Each of the 9 films with (110) faces in the table was calculated with LDA in SIESTA 5.4.2, and the columns give the resulting electron affinity, band gap, surface energy and mean nearest-neighbour distance.

```
crystal       crystal structure    film  electron affinity (eV)  band gap (eV)  surface energy (J/m²)  mean nearest-neighbour distance (Å)
SnO2(110)                rutile   6.8 Å                    6.97            1.0                    1.2                                 2.02
GaSb(110)           zinc blende  12.8 Å                    4.12            0.4                    0.7                                 2.63
GaCuSe2(110)              I-42d   5.9 Å                    4.89            0.6                    0.6                                 2.37
InSb(110)           zinc blende  11.4 Å                    4.02            0.6                    0.6                                 2.80
InCuSe2(110)              I-42d   8.2 Å                    4.60            0.7                    0.5                                 2.41
GeSnSe2(110)             Cmc2_1  12.5 Å                    4.08            0.6                    0.4                                 2.64
CdSe(110)           zinc blende   4.3 Å                    3.96            2.0                    0.4                                 2.56
Na2Te(110)         antifluorite  10.2 Å                    2.42            2.3                    0.4                                 3.02
CuBr(110)           zinc blende   6.1 Å                    4.14            1.2                    0.2                                 2.38
```

Where the electron affinity is larger, the mean nearest-neighbour distance is usually smaller. The tendency does not hold for GeSnSe2(110) and CdSe(110). With 4.08 eV against 3.96 eV, GeSnSe2(110) leads in electron affinity, while its mean nearest-neighbour distance of 2.64 Å is larger than the 2.56 Å of CdSe(110). The electron affinity ranges from 2.42 eV for Na2Te(110) to 6.97 eV for SnO2(110).